Substitution energy, maximum atomic spin moment and maximum gap near the Fermi level of point defects in crystals that contain zinc

Below are substitution energy, maximum atomic spin moment and maximum gap near the Fermi level for 8 point defects in crystals that contain zinc. Every value is a calculated result. The calculations used r2SCAN and were run in VASP.

| crystal | crystal structure | defect | substitution energy (eV) | max. spin moment of an atom (μB) | max. gap near the Fermi level (eV) |
|---|---|---|---|---|---|
| ZnSnP2 | I-42d | W-doped, cell of 32 atoms | 1.7 | 1.2 | 0.4 |
| ZnAg2GeTe4 | I-4 | V-doped, cell of 32 atoms | -0.2 | 1.7 | 0.4 |
| Cu2ZnSnS4 | I-4 | Mn-doped, cell of 32 atoms | -0.3 | 4.3 | 0.5 |
| ZnAg2I4 | Pmn2_1 | Bi-doped, cell of 28 atoms | 1.9 | 0.4 | 1.0 |
| Zn2Cd2HgS5 | R3m | Cu-doped, cell of 40 atoms | 1.9 | 0.4 | 1.1 |
| ZnS | wurtzite | Zr-doped, cell of 36 atoms | 1.0 | 1.2 | 2.5 |
| ZnSiN2 | I-42d | Li-doped, cell of 32 atoms | 1.0 | 0.1 | 3.8 |
| CaZnC2O6 | R-3 | Ga-doped, cell of 40 atoms | 2.8 | 0.2 | 4.2 |

- The maximum atomic spin moment and the substitution energy mostly move in opposite directions. Where the maximum atomic spin moment is larger, the substitution energy is usually lower.
- The tendency does not hold for every pair. For Bi-doped ZnAg2I4, the maximum atomic spin moment is larger than for Li-doped ZnSiN2 (0.4 μB and 0.1 μB), but the substitution energy is higher (1.9 eV and 1.0 eV).
- The highest substitution energy in the table is that of Ga-doped CaZnC2O6, 2.8 eV. The lowest is that of Mn-doped Cu2ZnSnS4, -0.3 eV.

The defects considered here are neutral. Atoms removed or added are exchanged with the pure elements.